Computed band gaps of crystals of space group P2_1/m that contain oxygen

Calculations with PBE0@PBE in GPAW gave the band gaps shown here. The table contains 10 crystals of space group P2_1/m that contain oxygen. Atomic positions and cells were relaxed beforehand with PBE+D3(BJ). No calculation was needed for the mean atomic mass. The formula determines it.

| crystal | band gap (eV) | mean atomic mass (u) |
|---|---|---|
| RbHO | 5.71 | 34 |
| MgSnO2 | 3.24 | 44 |
| CdBiClO2 | 4.74 | 78 |
| SbPO4 | 6.02 | 36 |
| CdSnO2 | 1.73 | 66 |
| ZnSnO2 | 2.39 | 54 |
| LiHO | 7.16 | 8 |
| Nb2O5 | 5.28 | 38 |
| SbAsO4 | 5.12 | 43 |
| NaHO | 5.95 | 13 |

LiHO has the largest band gap, with 7.16 eV. CdSnO2 has the smallest, with 1.73 eV. A higher mean atomic mass tends to go with a smaller band gap. The rule does not hold for every pair.

Against the trend, the band gap of CdBiClO2 is larger than that of ZnSnO2, at 4.74 eV against 2.39 eV. This holds although the mean atomic mass of CdBiClO2 is higher, at 78 u against 54 u. Split the table by whether the crystals contain tin. The 3 that do have a mean band gap of 2.45 eV. The others average 5.71 eV.